Below are the lattice parameter a, maximum atomic spin moment, band gap and formation energy of 12 crystals of space group Fm-3m that contain oxygen. They were calculated, not measured. The method was PBE, and the program was Quantum ESPRESSO 7.5.

\begin{tabular}{lrrrr}
\hline
crystal & a (Å) & max. spin moment of an atom (μB) & band gap (eV) & formation energy (eV/atom) \\
\hline
La2MnNiO6 & 7.744 & 2.596 & 0.450 & -2.4126 \\
Sr2CdReO6 & 8.296 & 0.434 & 0.000 & -2.0140 \\
Ba2CdOsO6 & 8.423 & 0.853 & 0.000 & -1.8300 \\
SrRu2PbO6 & 7.954 & 0.968 & 0.000 & -1.3348 \\
Ba2CaOsO6 & 8.440 & 0.841 & 0.000 & -2.2911 \\
Sr2FeOsO6 & 7.940 & 3.648 & 0.000 & -1.9095 \\
La2MnCoO6 & 7.753 & 2.555 & 0.000 & -2.4241 \\
CoPb2TeO6 & 8.095 & 2.475 & 0.000 & -0.8734 \\
Ba2CoReO6 & 8.142 & 2.336 & 0.000 & -2.0434 \\
BaSrMn2O6 & 7.799 & 2.486 & 0.000 & -2.1732 \\
Sr2ZnReO6 & 8.007 & 0.438 & 0.000 & -2.1426 \\
BaSrRu2O6 & 8.012 & 0.963 & 0.000 & -1.7401 \\
\hline
\end{tabular}

Sorted by lattice parameter a, the table starts with La2MnNiO6 at 7.744 Å. It ends with Ba2CaOsO6 at 8.440 Å. In most pairs of crystals, the one with the larger maximum atomic spin moment has the smaller lattice parameter a. Ba2CoReO6 and Sr2ZnReO6 go against this tendency. Ba2CoReO6 has the larger maximum atomic spin moment, 2.336 μB against 0.438 μB. Yet its lattice parameter a is larger, 8.142 Å against 8.007 Å. The tendency also fails for Ba2CaOsO6 relative to Sr2CdReO6. Here Ba2CaOsO6 is the crystal with the larger maximum atomic spin moment, 0.841 μB as opposed to 0.434 μB. Its lattice parameter a, however, is larger than that of Sr2CdReO6, with 8.440 Å as opposed to 8.296 Å. Taken together, the 3 crystals that contain manganese average 7.765 Å in lattice parameter a. The remaining crystals average 8.145 Å.